Computed density and volume per atom: crystals of three elements

For this exercise we took 12 crystals of three elements and calculated their density and volume per atom with PBE, using SIESTA 5.4.2. The results are in the table.

```
crystal            density (g/cm³)  volume per atom (Å³)
TaMo5N6 (C2/m)                10.0                 10.27
Mg3Ga2Pt3 (Pmm2)              10.0                 16.54
HfSnO4 (R-3m)                  8.8                 11.38
Nb5VSn2 (P-4m2)                8.5                 18.42
ZrPbS (P4/nmm)                 8.1                 22.62
Nb2VN3 (P-6m2)                 7.5                 10.29
Ga2CdO4 (spinel)               6.2                 12.09
ScGaN2 (P4/mmm)                5.4                 10.92
ZrCuH6 (R-3m)                  5.0                  6.65
Sc5InN6 (C2/m)                 5.0                 11.83
Mg3ZnO4 (Pm-3m)                4.2                  9.90
Na5Br4Cl (I4/mmm)              2.9                 26.78
```

We looked for a trend between the density and the volume per atom and did not find one in this table. Density follows from two numbers: the mean atomic mass and the volume per atom. With the mass in u and the volume in Å³, their ratio times 1.6605 gives the density in g/cm³.